Table of electron affinity, band gap and mean nearest-neighbour distance, films with (10-10) faces

This memo covers 11 films with (10-10) faces. For each, electron affinity, band gap and mean nearest-neighbour distance were calculated with PBEsol, using the unnamed code.

```json
[
  {"crystal": "MgZnSe2(10-10)", "crystal structure": "R-3m", "film": "6.6 Å", "electron affinity (eV)": 4.60, "band gap (eV)": 0.3, "mean nearest-neighbour distance (Å)": 2.41},
  {"crystal": "GaIn5N6(10-10)", "crystal structure": "P31m", "film": "15.6 Å", "electron affinity (eV)": 4.99, "band gap (eV)": 0.3, "mean nearest-neighbour distance (Å)": 2.05},
  {"crystal": "AlInCu2O4(10-10)", "crystal structure": "P-3m1", "film": "8.0 Å", "electron affinity (eV)": 4.46, "band gap (eV)": 0.5, "mean nearest-neighbour distance (Å)": 1.88},
  {"crystal": "CrF3(10-10)", "crystal structure": "R-3c", "film": "5.7 Å", "electron affinity (eV)": 5.76, "band gap (eV)": 0.5, "mean nearest-neighbour distance (Å)": 1.81},
  {"crystal": "CdTe(10-10)", "crystal structure": "P3_121", "film": "9.1 Å", "electron affinity (eV)": 4.41, "band gap (eV)": 0.6, "mean nearest-neighbour distance (Å)": 2.76},
  {"crystal": "Al4SbAs3(10-10)", "crystal structure": "–", "film": "14 Å, Sb at the surface", "electron affinity (eV)": 3.86, "band gap (eV)": 0.6, "mean nearest-neighbour distance (Å)": 2.47},
  {"crystal": "MgTe(10-10)", "crystal structure": "NiAs type", "film": "10.9 Å", "electron affinity (eV)": 4.26, "band gap (eV)": 1.4, "mean nearest-neighbour distance (Å)": 2.91},
  {"crystal": "GaN(10-10)", "crystal structure": "wurtzite", "film": "11.0 Å", "electron affinity (eV)": 4.14, "band gap (eV)": 1.6, "mean nearest-neighbour distance (Å)": 1.89},
  {"crystal": "Al2S3(10-10)", "crystal structure": "R-3c", "film": "7.0 Å", "electron affinity (eV)": 4.09, "band gap (eV)": 2.2, "mean nearest-neighbour distance (Å)": 2.26},
  {"crystal": "SiO2(10-10)", "crystal structure": "P3_121", "film": "10.0 Å", "electron affinity (eV)": 4.11, "band gap (eV)": 3.9, "mean nearest-neighbour distance (Å)": 1.60},
  {"crystal": "K2TiF6(10-10)", "crystal structure": "P-3m1", "film": "19.8 Å", "electron affinity (eV)": 2.50, "band gap (eV)": 5.0, "mean nearest-neighbour distance (Å)": 2.07}
]
```

Sorting by electron affinity roughly reverses the order by band gap. A larger electron affinity mostly means a smaller band gap. Compare GaN(10-10) and Al4SbAs3(10-10). Electron affinity: 4.14 eV and 3.86 eV. Band gap: 1.6 eV and 0.6 eV. So GaN(10-10) has the larger electron affinity but the larger band gap. CrF3(10-10) and MgZnSe2(10-10) are another exception. CrF3(10-10) has the larger electron affinity (5.76 eV against 4.60 eV), but its band gap is larger (0.5 eV against 0.3 eV).